# Crystals with the zinc-blende structure: lattice parameter a and formation energy

For 17 crystals with the zinc-blende structure we calculated lattice parameter a and formation energy with PBE, using GPAW, and collected the results in the table.

| crystal | a (Å) | formation energy (eV/atom) |
|---|---|---|
| PtGe | 5.628 | -0.186 |
| HfN | 4.924 | -1.403 |
| VN | 4.446 | -0.783 |
| GeSn | 6.206 | 0.025 |
| TiAs | 5.762 | -0.286 |
| NiSb | 5.699 | 0.182 |
| GaSb | 6.211 | -0.169 |
| GeSb | 6.445 | 0.283 |
| CuCl | 5.441 | -0.417 |
| TiGe | 5.843 | 0.427 |
| InSb | 6.609 | -0.133 |
| BeS | 4.887 | -1.074 |
| NbP | 5.578 | -0.092 |
| AgSe | 5.961 | 0.081 |
| YTe | 6.852 | -0.904 |
| SnS | 6.516 | -0.176 |
| GeC | 4.616 | 0.377 |

The lattice parameter a ranges from 4.446 Å for VN up to 6.852 Å for YTe. For these crystals, the formation energy and the lattice parameter a show no evident connection. For the 4 crystals that contain antimony, the mean lattice parameter a is 6.241 Å. For all other crystals it is 5.589 Å.